# Minimum direct gaps for crystals that contain scandium

Calculations with revTPSS in VASP gave the minimum direct gaps shown here. The set covers 11 crystals that contain scandium. Before these calculations, the geometries were relaxed with r2SCAN. The column of mean atomic mass needs no calculation. The formula fixes it.

| crystal | structure | minimum direct gap (eV) | mean atomic mass (u) |
|---|---|---|---|
| ScTaO4 | I4_1/a | 4.25 | 48.32 |
| Ba2ScNbO6 | P4/mmm | 0.68 | 50.85 |
| SrSc2HfO6 | P4/mmm | 1.71 | 45.20 |
| YScInN3 | I4mm | 0.67 | 48.45 |
| CaSc2HfO6 | P4/mmm | 1.73 | 40.45 |
| Sc2O3 | Ia-3 | 4.02 | 27.58 |
| Sc3Zn2AlO8 | R-3m | 3.27 | 30.04 |
| LaScO3 | P3m1 | 3.85 | 46.37 |
| Sc4GaIn2N7 | I4mm | 0.34 | 41.23 |
| Sc2O3 | P4_2/mcm | 0.50 | 27.58 |
| BaSrScNbO6 | R3 | 3.02 | 45.88 |

The minimum direct gap spans from 0.34 eV for Sc4GaIn2N7 to 4.25 eV for ScTaO4. Sorting by mean atomic mass does not sort the minimum direct gap in any clear way. The mean atomic mass hardly separates ScTaO4 (48.32 u) from YScInN3 (48.45 u). The minimum direct gap does, at 4.25 eV and 0.67 eV.